The density of states near the Fermi level and formation energy given here for 9 crystals of space group P3m1 are results of PBE+D3(BJ) calculations carried out with VASP. The mean atomic mass is not a calculated result but follows from the formula.

```
crystal     DOS within 0.2 eV of the Fermi level (states/eV per atom)  formation energy (eV/atom)  mean atomic mass (u)
CuSbI2Cl2                                                         0.7                     -0.3829                 85.00
Zr2VSe3S3                                                         0.3                     -1.2455                 62.94
NbBiCl                                                            0.6                     -0.4717                112.45
ZrPt2SeS5                                                         0.1                     -0.8387                 80.07
TaMoTe2Se2                                                        0.5                     -0.4872                115.01
GaIn2S4                                                           0.4                     -0.5782                 61.09
SnBiF                                                             0.5                     -0.8336                115.56
GaIn2SeS3                                                         0.4                     -0.5352                 67.79
CuHgO2                                                            0.8                     -0.2211                 74.03
```

Where the formation energy is higher, the density of states near the Fermi level is usually higher too. This does not hold for GaIn2SeS3 and SnBiF. The formation energy of GaIn2SeS3 is higher, -0.5352 eV/atom against -0.8336 eV/atom, while its density of states near the Fermi level is lower, 0.4 states/eV per atom against 0.5 states/eV per atom. CuHgO2 has the highest density of states near the Fermi level of the table, 0.8 states/eV per atom, and ZrPt2SeS5 the lowest, 0.1 states/eV per atom. No statement on whether these crystals can be made is implied by the calculations. Some of them have not been made and exist only on paper.